The table below lists the change in volume per atom and substitution energy of 16 antimony-doped crystals, all calculated with MACE-MPA-0 in MACE 0.3.16.

```
crystal     crystal structure                      defect  change in volume (%)  substitution energy (eV)
Si4Ge3Sn                 P3m1  Sb-doped, cell of 32 atoms                  -0.2                       0.2
SnGeSiC                   R3m  Sb-doped, cell of 28 atoms                   0.1                       0.7
SiSn                      R3m  Sb-doped, cell of 32 atoms                   0.1                       0.0
MgZnSn4O10               Amm2  Sb-doped, cell of 48 atoms                   0.3                       0.9
SiGe                     Imm2  Sb-doped, cell of 32 atoms                   0.3                       0.3
SiGeSn2O8                C2/m  Sb-doped, cell of 36 atoms                   0.5                       1.0
Si2Ge3Sn                   Cm  Sb-doped, cell of 36 atoms                   1.3                       0.4
SiGe3                     R3m  Sb-doped, cell of 28 atoms                   2.0                       0.3
LaOs4P12                 Im-3  Sb-doped, cell of 34 atoms                   2.1                       1.6
SiC                      P3m1  Sb-doped, cell of 40 atoms                   2.3                       3.7
MgZnCd2S4                P3m1  Sb-doped, cell of 32 atoms                   2.3                       2.2
Ge3N4                   I-43d  Sb-doped, cell of 28 atoms                   2.7                       2.1
SmMn2Si2               I4/mmm  Sb-doped, cell of 25 atoms                   2.8                       1.0
SiGe5N8                   I-4  Sb-doped, cell of 28 atoms                   3.1                       2.1
Ga2CuSiN4               P-6m2  Sb-doped, cell of 32 atoms                   3.8                       3.4
ZnSiN2                 Pna2_1  Sb-doped, cell of 32 atoms                   3.9                       5.2
```

The change in volume per atom and the substitution energy broadly go together: where the change in volume per atom is larger, the substitution energy is usually higher as well. One exception is Sb-doped SiGe3: its change in volume per atom of 2.0 % is larger than that of Sb-doped MgZnSn4O10 (0.3 %), but its substitution energy, 0.3 eV, is lower than the 0.9 eV of Sb-doped MgZnSn4O10. Here the defects carry no charge, and their energies assume that atoms are exchanged with the pure elements.